# The lattice parameter a and density of crystals of space group Pmc2_1 that contain nickel, as calculated

The following table holds calculated values of the lattice parameter a and density for 7 crystals of space group Pmc2_1 that contain nickel. The calculations were done with PET-MAD-S 1.6 in UPET 0.3.1. The column with the mean atomic mass is given by the formula alone and is not a calculated result.

| crystal | a (Å) | mean atomic mass (u) | density (g/cm³) |
|---|---|---|---|
| TiAl2Ni | 4.333 | 40.1 | 4.7 |
| NiPdSi2 | 3.315 | 55.3 | 6.9 |
| Ni2SiGe | 3.352 | 54.5 | 7.2 |
| Ni3PtSi4 | 3.378 | 60.4 | 7.9 |
| YHfCoNi | 4.146 | 96.3 | 9.1 |
| NiPtSi2 | 3.409 | 77.5 | 9.6 |
| GaNi2Bi | 3.752 | 99.0 | 10.1 |

Of all crystals listed, TiAl2Ni has the largest lattice parameter a, at 4.333 Å, and NiPdSi2 the smallest, at 3.315 Å. Within this table, the mean atomic mass gives no clear indication of the lattice parameter a. For the 4 crystals that contain silicon, the mean lattice parameter a is 3.364 Å. For the remaining ones, it is 4.077 Å.